The table below lists the maximum zone-centre phonon frequency without LO shift, minimum optical phonon frequency, volume per atom and formation energy of 11 crystals that contain tantalum, all calculated with PET-OMat-S in UPET 0.3.1.

| crystal | max. phonon at Γ, no LO shift (cm⁻¹) | min. optical phonon at Γ (cm⁻¹) | volume per atom (Å³) | formation energy (eV/atom) |
|---|---|---|---|---|
| Ta2HgMo (Heusler) | 177 | 102.5 | 18.1 | 0.334 |
| Ta3Ga (Pm-3n) | 212 | 53.1 | 17.6 | -0.094 |
| Ta3NbNi8 (P3m1) | 380 | 57.7 | 12.9 | -0.221 |
| Ta3SbS10 (P4mm) | 497 | -92.2 | 38.9 | -0.288 |
| TaNbVC3 (Imm2) | 678 | 130.1 | 10.7 | -0.507 |
| TaNbSi4 (F222) | 412 | 150.3 | 14.8 | -0.511 |
| TiTa5C6 (P-3m1) | 668 | 70.2 | 11.1 | -0.699 |
| Zr2TaMoB8 (Pmmm) | 773 | 123.6 | 9.6 | -0.741 |
| Ca2LaTaN4 (I-4m2) | 616 | -340.9 | 14.5 | -1.165 |
| Ta2Nb3N5 (C2) | 588 | 187.0 | 11.1 | -1.173 |
| Zr2TaN3 (I4/mmm) | 531 | 44.8 | 11.7 | -1.508 |

Crystals with a higher maximum zone-centre phonon frequency without LO shift mostly show a smaller volume per atom, although not every pair need follow this. One departure concerns Ta3SbS10 and Ta3Ga. With 497 cm⁻¹, Ta3SbS10 has a higher maximum zone-centre phonon frequency without LO shift than Ta3Ga with 212 cm⁻¹, but its volume per atom is larger: 38.9 Å³ compared with 17.6 Å³. The volume per atom ranges from 9.6 Å³ for Zr2TaMoB8 to 38.9 Å³ for Ta3SbS10. We list imaginary phonon frequencies as negative numbers in the table. Any negative entry therefore shows that the structure is unstable in this form. Whether all of these crystals can actually be made is not something these calculations can answer, and some of them are purely hypothetical.